Listed below are 9 point defects in crystals that contain antimony, each with its defect formation energy, maximum shift of a host atom and outward shift of the neighbours as calculated with MACE-MPA-0+D3(BJ) in MACE 0.3.16.

```json
[
  {"crystal": "MgSb2O6", "crystal structure": "P4_2/mnm", "defect": "O vacancy (site 1 of 2), cell of 35 atoms", "defect formation energy (eV)": 4.1, "max. shift of a host atom (Å)": 0.23, "mean outward shift of neighbours (Å)": 0.08},
  {"crystal": "Al4SbAs3", "crystal structure": "P3m1", "defect": "Al vacancy (site 1 of 4), cell of 31 atoms", "defect formation energy (eV)": 3.6, "max. shift of a host atom (Å)": 0.24, "mean outward shift of neighbours (Å)": -0.21},
  {"crystal": "AlIn3SbP3", "crystal structure": "R3m", "defect": "P-on-Al antisite, cell of 32 atoms", "defect formation energy (eV)": 2.3, "max. shift of a host atom (Å)": 0.26, "mean outward shift of neighbours (Å)": 0.00},
  {"crystal": "Ga4In4SbAs7", "crystal structure": "Amm2", "defect": "As vacancy (site 3 of 5), cell of 31 atoms", "defect formation energy (eV)": 2.1, "max. shift of a host atom (Å)": 0.66, "mean outward shift of neighbours (Å)": -0.50},
  {"crystal": "Al3SbAsP", "crystal structure": "Cm", "defect": "Al vacancy (next to 1 As, 1 P and 2 Sb), cell of 53 atoms", "defect formation energy (eV)": 2.0, "max. shift of a host atom (Å)": 0.45, "mean outward shift of neighbours (Å)": -0.27},
  {"crystal": "Sb2Te2Se", "crystal structure": "P1", "defect": "Te vacancy (site 2 of 4), cell of 29 atoms", "defect formation energy (eV)": 1.5, "max. shift of a host atom (Å)": 0.37, "mean outward shift of neighbours (Å)": -0.18},
  {"crystal": "Sb2TeSe2", "crystal structure": "R3m", "defect": "Se vacancy (3-fold site), +3% biaxial strain in the (0001) plane, cell of 34 atoms", "defect formation energy (eV)": 1.3, "max. shift of a host atom (Å)": 0.22, "mean outward shift of neighbours (Å)": 0.03},
  {"crystal": "In2SbAs", "crystal structure": "P3m1", "defect": "In-on-Sb antisite, +1% biaxial strain in the (0001) plane, cell of 36 atoms", "defect formation energy (eV)": 1.0, "max. shift of a host atom (Å)": 0.03, "mean outward shift of neighbours (Å)": -0.03},
  {"crystal": "BiSbTe3", "crystal structure": "R-3m", "defect": "Te-on-Sb antisite, cell of 30 atoms", "defect formation energy (eV)": 0.6, "max. shift of a host atom (Å)": 0.06, "mean outward shift of neighbours (Å)": 0.02}
]
```

As a rule, the maximum shift of a host atom tends to be smaller where the outward shift of the neighbours is larger. Against this tendency, the O vacancy in MgSb2O6 has a larger outward shift of the neighbours than the In-on-Sb antisite in In2SbAs (0.08 Å against −0.03 Å) but a larger maximum shift of a host atom (0.23 Å against 0.03 Å). The maximum shift of a host atom ranges from 0.03 Å for the In-on-Sb antisite in In2SbAs to 0.66 Å for the As vacancy in Ga4In4SbAs7. Here the defects carry no charge, and their energies assume exchange of atoms with the pure elements.